# Density, density of states near the Fermi level and formation energy of crystals that contain chlorine

Calculated values, r2SCAN in the unnamed code: density, density of states near the Fermi level and formation energy for 13 crystals that contain chlorine, one row per crystal. The mean atomic mass is not a result of the calculations. It follows from the formula.

```
crystal             structure  density (g/cm³)  mean atomic mass (u)  DOS within 0.2 eV of the Fermi level (states/eV per atom)  formation energy (eV/atom)
Au2PCl                    R3m             8.52                 115.1                                                       0.27                      −0.030
Cd2BiCl                  R-3m             6.93                 117.3                                                       0.27                      −0.327
Cd2SbCl                  R-3m             5.92                  95.5                                                       0.23                      −0.399
ScCu2N2Cl               P-6m2             5.07                  39.3                                                       0.91                      −0.407
Cd2AsCl                  R-3m             5.86                  83.8                                                       0.16                      −0.507
Ag2Cl3                   R-3c             4.68                  64.4                                                       1.07                      −0.576
Ti2Pb2P3Cl3             P-6m2             5.58                  70.9                                                       0.33                      −0.736
PdSnCl6                   R-3             3.78                  54.7                                                       0.86                      −0.807
CaNiCl3      cubic perovskite             3.35                  41.0                                                       0.30                      −1.410
Na2Cl3                   R-3c             2.09                  30.5                                                       1.11                      −1.426
CaHgCl3                   R3c             4.03                  69.4                                                       0.61                      −1.695
SrHgCl3                   R3c             4.17                  78.9                                                       0.40                      −1.750
BaSrPCl                P4/mmm             3.81                  72.8                                                       0.06                      −1.882
```

Na2Cl3 has the highest density of states near the Fermi level in the table (1.11 states/eV per atom), and BaSrPCl has the lowest density of states near the Fermi level (0.06 states/eV per atom). On the whole the mean atomic mass falls as the density of states near the Fermi level rises, with some exceptions. I note Au2PCl as an exception. Against BaSrPCl, it has the higher density of states near the Fermi level (0.27 states/eV per atom against 0.06 states/eV per atom), while its mean atomic mass is higher (115.1 u against 72.8 u). Averaged over the 3 crystals that contain cadmium, the density of states near the Fermi level is 0.22 states/eV per atom. For the rest it is 0.59 states/eV per atom. Down the group (Cd2AsCl 0.16 states/eV per atom, Cd2SbCl 0.23 states/eV per atom, Cd2BiCl 0.27 states/eV per atom) the density of states near the Fermi level climbs steadily, with no step going the other way.